### Calculated density and shear modulus for crystals of space group Pm that contain oxygen

For 15 crystals of space group Pm that contain oxygen, the density and shear modulus were calculated with MACE-MPA-0 in MACE. The results are given below.

| crystal | density (g/cm³) | shear modulus (GPa) |
|---|---|---|
| HfTiSiGeO8 | 6.16 | 117.07 |
| CdSnH2O4 | 5.82 | 51.03 |
| Rb2Y2S3O | 3.73 | 23.80 |
| Ce2LuYO6 | 7.38 | 25.73 |
| CdSiH2O4 | 4.97 | 64.36 |
| CuSnO2 | 6.50 | 32.92 |
| Mg3CdHg4O8 | 7.40 | 20.18 |
| CdGeH2O4 | 5.52 | 55.66 |
| La3TiO6 | 6.04 | 36.66 |
| MgCdCu2O4 | 5.24 | 22.09 |
| TaNb2SbO10 | 5.32 | 61.56 |
| InFeH2O4 | 5.13 | 66.71 |
| ZrHfSiGeO8 | 6.06 | 54.61 |
| MgZnCd2SO3 | 4.78 | 17.58 |
| Mg2Sc2AlGaO8 | 3.80 | 69.77 |

At 117.07 GPa, the shear modulus of HfTiSiGeO8 is the highest in the set. The shear modulus of MgZnCd2SO3, 17.58 GPa, is the lowest. The density and the shear modulus show no clear relation in this table. A mean shear modulus of 78.68 GPa is found for the 3 crystals that contain silicon. The other crystals average 40.31 GPa.

The calculations say nothing about whether all of these crystals can be made, and some of them exist only on paper.